# A table of shear modulus and volume per atom for crystals that contain sulfur

This table collects calculated values for 9 crystals that contain sulfur. The properties shown are shear modulus and volume per atom, and every value comes from LDA calculations in VASP.

```
crystal                    shear modulus (GPa)  volume per atom (Å³)
MgS (rock salt)                             58                 16.90
Zn2SeS (P4/mmm)                             47                 16.63
K2TaNbS6 (P4/mmm)                           44                 21.78
SrS (rock salt)                             37                 25.86
SrGeS3 (cubic perovskite)                   33                 21.09
AlCuSeS (R3m)                               31                 19.23
CdS (zinc blende)                           18                 24.05
Cd6SeS5 (P3m1)                              18                 24.58
K2S (antifluorite)                          11                 31.11
```

There is a tendency in the table: where the volume per atom is larger, the shear modulus is usually lower. It is a tendency, not a strict law, so some crystals may not follow it. We can see an exception when we compare K2TaNbS6 with AlCuSeS. K2TaNbS6 has the larger volume per atom (21.78 Å³ against 19.23 Å³), and yet its shear modulus of 44 GPa is higher than the 31 GPa of AlCuSeS. Of all the crystals in the table, K2S has the largest volume per atom, at 31.11 Å³, and Zn2SeS has the smallest volume per atom, at 16.63 Å³.